We calculated the Young's modulus, elastic constant C33 and formation energy of 9 crystals of four elements with optPBE-vdW, using VASP, and collect the results here.

| crystal | structure | Young's modulus (GPa) | C33 (GPa) | formation energy (eV/atom) |
|---|---|---|---|---|
| Zn2AlAuTe4 | I-42m | 50.6 | 60.1 | -0.382 |
| Zn2AlAgTe4 | I-42m | 47.7 | 56.6 | -0.416 |
| ZnAlSbSe | R3m | 66.2 | 98.1 | -0.460 |
| Zn2GaPN4 | I-4 | 253.2 | 252.8 | -0.496 |
| NaZn2AlTe4 | I-42m | 31.8 | 42.3 | -0.560 |
| ZnAlSeN | R3m | 124.2 | 217.0 | -0.648 |
| ZnAlPSe | R3m | 93.5 | 133.9 | -0.713 |
| Zn3Be2Se4S | I-4m2 | 87.0 | 99.2 | -0.797 |
| SiBPN4 | R3 | 228.0 | 348.3 | -0.866 |

The elastic constant C33 spans from 42.3 GPa for NaZn2AlTe4 to 348.3 GPa for SiBPN4. There is a tendency for the elastic constant C33 and the Young's modulus to rise together, so a higher elastic constant C33 usually comes with a higher Young's modulus. The trend does not hold for SiBPN4 and Zn2GaPN4. With 348.3 GPa against 252.8 GPa, SiBPN4 has the higher elastic constant C33, and still its Young's modulus, at 228.0 GPa, is lower than that of Zn2GaPN4, at 253.2 GPa.